Calculations with PET-OMAD-S+D3(BJ), performed in UPET, provide the mean nearest-neighbour distances of the 20 crystals of space group Pm shown below. Values of the mean atomic mass come from the chemical formula alone and are not outputs of the calculations.

| crystal | mean nearest-neighbour distance (Å) | mean atomic mass (u) |
|---|---|---|
| HfSi7C8 | 1.88 | 29.45 |
| W4Se3S5 | 2.42 | 94.38 |
| Al2GaInAs3P | 2.41 | 61.78 |
| WMo3Se4S4 | 2.42 | 76.32 |
| Al7BN8 | 1.79 | 19.48 |
| ScAl7N8 | 1.89 | 21.62 |
| Al3GaSbAs2P | 2.42 | 56.66 |
| ScNbP2Br2 | 2.49 | 59.94 |
| Mg2SiSnN4 | 1.87 | 31.43 |
| WMoSe2S2 | 2.42 | 83.64 |
| Mo4Se5S3 | 2.43 | 72.90 |
| Mg3Zn5O8 | 1.96 | 32.99 |
| ScAl3In4N8 | 1.98 | 43.58 |
| Al7GaN8 | 1.88 | 23.17 |
| Si2GeN4 | 1.74 | 26.40 |
| ZrSi2GeO8 | 1.83 | 29.00 |
| HfMoO5 | 1.88 | 50.63 |
| SiGe5N8 | 1.80 | 35.95 |
| Bi4SeS5 | 2.75 | 107.52 |
| Mo4Se3S5 | 2.41 | 65.08 |

Of the crystals listed, Bi4SeS5 has the largest mean nearest-neighbour distance, at 2.75 Å, and Si2GeN4 has the smallest, at 1.74 Å. Crystals with a higher mean atomic mass generally have a larger mean nearest-neighbour distance as well.

The tendency does not hold for SiGe5N8 and ScAl7N8: SiGe5N8 has the higher mean atomic mass of the two, 35.95 u against 21.62 u, but its mean nearest-neighbour distance, 1.80 Å, is smaller than that of ScAl7N8, 1.89 Å. W4Se3S5 likewise departs from the trend. Its mean atomic mass (94.38 u) is higher than that of ScNbP2Br2 (59.94 u), while its mean nearest-neighbour distance, at 2.42 Å, is smaller than the 2.49 Å of ScNbP2Br2.